For 7 crystals of space group P4/mmm, the formation energy and shear modulus given here were calculated with PBE, using VASP 6.6.1.

```
crystal,formation energy (eV/atom),shear modulus (GPa)
Na2BrF,-1.9914,15
Al3RhIr2,-0.9914,108
KCuO,-0.8886,24
Al2CoPt,-0.7594,67
GaH2F,-0.6657,41
ZrHfSi2,-0.6314,46
GaAs,0.1817,15
```

For the crystals listed, the shear modulus and the formation energy appear to be unrelated in any clear way.